The table below lists the density of states near the Fermi level and mean nearest-neighbour distance of 14 films with (110) faces, as I calculated them with PBEsol in Quantum ESPRESSO 7.5.

```
crystal          crystal structure                    film  DOS within 0.2 eV of the Fermi level (states/eV per atom)  mean nearest-neighbour distance (Å)
Ti2NbN3(110)                I4/mmm                   6.4 Å                                                       0.47                                2.045
Ga2In3N5(110)                    –  8 Å, Ga at the surface                                                       0.27                                2.154
AlGa2Cu2Si(110)                  –  8 Å, Si at the surface                                                       0.41                                2.456
ZrTiSi4(110)                  F222                   4.2 Å                                                       0.44                                2.460
AlInP2(110)                      –  8 Å, Al at the surface                                                       0.29                                2.477
LiPd(110)                CsCl type                  10.4 Å                                                       0.37                                2.516
HfAlPd(110)           half-Heusler                   4.3 Å                                                       1.22                                2.543
TiTaRu2(110)                P4/mmm                   4.3 Å                                                       0.79                                2.549
TiRh2W(110)                 P4/mmm                   5.9 Å                                                       0.96                                2.569
TiNbRu2(110)                P4/mmm                   6.5 Å                                                       0.77                                2.622
Ti2TaAl3(110)                 Pmmm                   6.9 Å                                                       1.02                                2.732
BaMnAu2(110)                P4/mmm                   9.7 Å                                                       0.67                                2.862
YAuPb(110)            half-Heusler                   7.1 Å                                                       0.94                                2.896
LaAu(110)                CsCl type                  15.8 Å                                                       0.96                                3.078
```

Of the crystals listed, LaAu(110) has the largest mean nearest-neighbour distance (3.078 Å) and Ti2NbN3(110) the smallest mean nearest-neighbour distance (2.045 Å). Where the density of states near the Fermi level is higher, the mean nearest-neighbour distance tends to be larger too. The tendency does not hold for HfAlPd(110) and BaMnAu2(110). The density of states near the Fermi level of HfAlPd(110) is higher (1.22 states/eV per atom against 0.67 states/eV per atom), but its mean nearest-neighbour distance (2.543 Å) is smaller than that of BaMnAu2(110) (2.862 Å). I find another exception in Ti2NbN3(110) versus AlInP2(110). The density of states near the Fermi level is higher for Ti2NbN3(110), 0.47 states/eV per atom against 0.29 states/eV per atom, but the mean nearest-neighbour distance of Ti2NbN3(110) (2.045 Å) is smaller than that of AlInP2(110) (2.477 Å).